**Worked example: Fermi velocity and density of states near the Fermi level for crystals that contain nickel**

The Fermi velocity and density of states near the Fermi level of 9 crystals that contain nickel are given below. These values come from calculations with MS2 in VASP. The geometries used here come from an earlier relaxation with PBE. The mean atomic mass is not a calculated result. It follows directly from the chemical formula. The calculations describe the crystals, but not whether they can be made. Some of these crystals have never existed outside of calculations.

| crystal | structure | mean Fermi velocity (×10⁵ m/s) | DOS within 0.2 eV of the Fermi level (states/eV per atom) | mean atomic mass (u) |
|---|---|---|---|---|
| NiHgAsBr | P3m1 | 5.75 | 0.3 | 104 |
| MnGaNiSn | F-43m | 5.45 | 0.4 | 76 |
| MnInNiSn | F-43m | 5.31 | 0.4 | 87 |
| CoNiSiGe | Pmm2 | 3.50 | 0.5 | 55 |
| NiAg | R-3m | 4.36 | 0.6 | 83 |
| MnNiGeSn | F-43m | 4.36 | 0.6 | 76 |
| FeNi3 | Cu3Au type | 3.80 | 0.6 | 58 |
| Ni2BrN | P3m1 | 2.34 | 1.0 | 53 |
| FeNi | CsCl type | 3.50 | 1.1 | 57 |

There is a general trend between the Fermi velocity and the density of states near the Fermi level. It is not strict, but a higher Fermi velocity mostly means a lower density of states near the Fermi level. NiAg and CoNiSiGe run against this tendency. Although NiAg has the higher Fermi velocity (4.36 ×10⁵ m/s, compared with 3.50 ×10⁵ m/s for CoNiSiGe), its density of states near the Fermi level of 0.6 states/eV per atom is higher than the 0.5 states/eV per atom of CoNiSiGe. The highest density of states near the Fermi level in the table belongs to FeNi, at 1.1 states/eV per atom. The lowest belongs to NiHgAsBr, at 0.3 states/eV per atom.